The table below lists the calculated density, volume per atom, density of states near the Fermi level and formation energy of 9 crystals that contain tungsten. All values were obtained with PBEsol in VASP.

\begin{tabular}{lrrrr}
\hline
crystal & density (g/cm³) & volume per atom (Å³) & DOS within 0.2 eV of the Fermi level (states/eV per atom) & formation energy (eV/atom) \\
\hline
KCuWCl6 (F-43m) & 3.915 & 23.526 & 0.712 & -0.77 \\
K2AgWF6 (Fm-3m) & 4.623 & 17.382 & 1.725 & -1.92 \\
Zr2WC (P6\_3/mmc) & 9.813 & 16.004 & 0.885 & -0.16 \\
Ti3W5 (R32) & 13.905 & 15.865 & 1.098 & 0.05 \\
HfTa2WSi4 (Pm) & 11.405 & 15.225 & 0.483 & -0.46 \\
AlW (Cmcm) & 11.640 & 15.037 & 0.619 & 0.07 \\
WP2 (C2/m) & 9.420 & 14.443 & 0.274 & -0.47 \\
TaWSi4 (Cmmm) & 9.516 & 13.876 & 0.234 & -0.48 \\
Ta2Nb2WC5 (R-3m) & 12.133 & 10.834 & 0.369 & -0.49 \\
\hline
\end{tabular}

Crystals with a higher density of states near the Fermi level tend, on the whole, to have a larger volume per atom as well. The tendency does not hold everywhere. For Ti3W5, the density of states near the Fermi level is 1.098 states/eV per atom, above the 0.712 states/eV per atom of KCuWCl6, but the volume per atom of Ti3W5, 15.865 Å³, is smaller than that of KCuWCl6, 23.526 Å³. The largest volume per atom in the table belongs to KCuWCl6 (23.526 Å³), the smallest to Ta2Nb2WC5 (10.834 Å³).